## Results for films that contain aluminium: electron affinity and band gap

This table collects calculated electron affinity and band gap for 16 films that contain aluminium, obtained with HSE06@PBE in GPAW 26.7.0. A prior relaxation with PBEsol provided the crystal structures for these calculations.

\begin{tabular}{lrrrr}
\hline
crystal & crystal structure & film & electron affinity (eV) & band gap (eV) \\
\hline
AlAs(110) & zinc blende & 6.0 Å & 4.874 & 0.88 \\
AlGa2P2N(100) & Imm2 & 5.4 Å & 4.531 & 0.96 \\
Al5AsP4(100) & I-4 & 13.1 Å & 4.471 & 1.03 \\
AlGaO3(11-20) & R-3 & 4.9 Å & 4.321 & 3.81 \\
InAlN2(11-20) & P3m1 & 6.6 Å & 4.027 & 2.17 \\
AlGa2P3(11-20) & P3m1 & 7.7 Å & 4.003 & 1.93 \\
Al2GaAsP2(010) & – & 12 Å, As at the surface & 3.942 & 1.77 \\
AlInAsP(010) & Cc & 12.2 Å & 3.841 & 1.84 \\
GaAlSb2(11-20) & R3m & 13.0 Å & 3.833 & 1.09 \\
AlP(11-20) & wurtzite & 9.7 Å & 3.653 & 2.62 \\
GaAlP2(11-20) & P3m1 & 7.7 Å & 3.648 & 2.51 \\
AlSb(10-10) & wurtzite & 7.5 Å & 3.567 & 1.64 \\
Al3Sb2P(100) & Imm2 & 4.2 Å & 3.454 & 2.30 \\
Ga3AlN4(010) & Cm & 7.9 Å & 3.437 & 3.22 \\
NbAlO4(001) & C2/m & 12.3 Å & 2.797 & 5.33 \\
AlN(11-20) & wurtzite & 6.2 Å & 2.678 & 4.09 \\
\hline
\end{tabular}

- Where the electron affinity is larger, the band gap is usually smaller.
- Against this tendency, AlGaO3(11-20) combines a larger electron affinity than AlSb(10-10) (4.321 eV against 3.567 eV) with a band gap that is larger (3.81 eV against 1.64 eV).
- Likewise, InAlN2(11-20) has a larger electron affinity than GaAlSb2(11-20), with 4.027 eV against 3.833 eV, and yet the band gap of InAlN2(11-20), at 2.17 eV, is larger than the value of 1.09 eV for GaAlSb2(11-20).
- The 4 crystals that contain arsenic have a mean band gap of 1.38 eV, the others a mean of 2.64 eV.
- The band gap ranges from 0.88 eV for AlAs(110) to 5.33 eV for NbAlO4(001).